Crystals of space group R-3m and their lattice parameter a and basal-plane Drude plasma energy

We calculated lattice parameter a and basal-plane Drude plasma energy for 8 crystals of space group R-3m with PBE, using Quantum ESPRESSO 7.5, and put the results in the table below.

| crystal | a (Å) | basal-plane Drude plasma energy (eV) |
|---|---|---|
| Al3Cu | 2.83 | 9.5 |
| Hf2CN | 3.25 | 6.9 |
| Ca2N | 3.60 | 3.2 |
| Ba2N | 4.04 | 2.5 |
| Al2AsP | 3.64 | 5.6 |
| Al2PN | 3.17 | 6.1 |
| Sr2N | 3.85 | 3.0 |
| Ti2N | 3.02 | 4.1 |

The range of basal-plane Drude plasma energy runs from 2.5 eV for Ba2N up to 9.5 eV for Al3Cu. Basal-plane Drude plasma energy and lattice parameter a mostly pull in opposite directions in this table.

Hf2CN and Ti2N don't follow the trend. The basal-plane Drude plasma energy of Hf2CN is 6.9 eV, that of Ti2N 4.1 eV, yet Hf2CN has the larger lattice parameter a: 3.25 Å against 3.02 Å. Averaged over the 3 crystals that contain aluminium, basal-plane Drude plasma energy comes to 7.1 eV. For all the others it's 3.9 eV. Here's a series where only one element changes down the group: Ca2N 3.2 eV, Sr2N 3.0 eV, Ba2N 2.5 eV. Basal-plane Drude plasma energy goes down at each step.